Calculations with SevenNet-l3i5 in SevenNet gave the change in volume per atom and substitution energy of 9 arsenic-doped crystals that contain nitrogen. The table shows the results.

<table>
<tr><th>crystal</th><th>crystal structure</th><th>defect</th><th>change in volume (%)</th><th>substitution energy (eV)</th></tr>
<tr><td>BN</td><td>zinc blende</td><td>As-doped, cell of 54 atoms</td><td>3.7</td><td>8.9</td></tr>
<tr><td>TaNO</td><td>P2_1/c</td><td>As-doped, cell of 24 atoms</td><td>2.9</td><td>7.8</td></tr>
<tr><td>MgCN2</td><td>R-3m</td><td>As-doped, cell of 64 atoms</td><td>3.7</td><td>3.8</td></tr>
<tr><td>AlGa5N6</td><td>R3</td><td>As-doped, cell of 48 atoms</td><td>3.0</td><td>3.8</td></tr>
<tr><td>Hf2SN2</td><td>P6_3/mmc</td><td>As-doped, cell of 30 atoms</td><td>0.7</td><td>2.0</td></tr>
<tr><td>ScGa2N3</td><td>P6_3mc</td><td>As-doped, cell of 48 atoms</td><td>2.5</td><td>1.9</td></tr>
<tr><td>AlIn5N6</td><td>P3m1</td><td>As-doped, cell of 36 atoms</td><td>3.6</td><td>1.4</td></tr>
<tr><td>InN</td><td>wurtzite</td><td>As-doped, cell of 48 atoms</td><td>−0.7</td><td>1.0</td></tr>
<tr><td>Ca3SbN</td><td>Pm-3m</td><td>As-doped, cell of 35 atoms</td><td>−0.9</td><td>0.0</td></tr>
</table>

In most cases, a larger change in volume per atom comes with a higher substitution energy. An exception is As-doped AlIn5N6. Its change in volume per atom of 3.6 % is larger than the 2.9 % of As-doped TaNO. Its substitution energy of 1.4 eV is lower than the 7.8 eV of As-doped TaNO. The defects are neutral. Their energies are for atoms exchanged with the pure elements.